### Computed lattice parameter a and minimum direct gap in a set of crystals with the cubic perovskite structure

Calculations with MS2 in GPAW gave the lattice parameter a and minimum direct gap of 15 crystals with the cubic perovskite structure, which are collected in the table.

```
crystal  a (Å)  minimum direct gap (eV)
SrSiO3    3.67                     3.92
PbTiO3    3.93                     1.86
BaLiF3    3.99                     7.00
KMgF3     4.00                     8.08
BaTiO3    4.00                     2.28
KZnF3     4.06                     5.88
SnPbO3    4.07                     3.13
HfSnO3    4.11                     1.74
SrHfO3    4.12                     4.32
PbZrO3    4.15                     2.40
KCdF3     4.40                     5.18
NaCaF3    4.41                     5.52
KCaF3     4.44                     6.84
CsCaF3    4.54                     7.65
TlPbI3    6.24                     1.22
```

Of all entries, KMgF3 has the largest minimum direct gap (8.08 eV) and TlPbI3 the smallest (1.22 eV). A plot of the lattice parameter a against the minimum direct gap for these crystals would show no clear trend. For the 7 entries that contain fluorine, the mean minimum direct gap comes to 6.59 eV. The rest of the table averages 2.61 eV.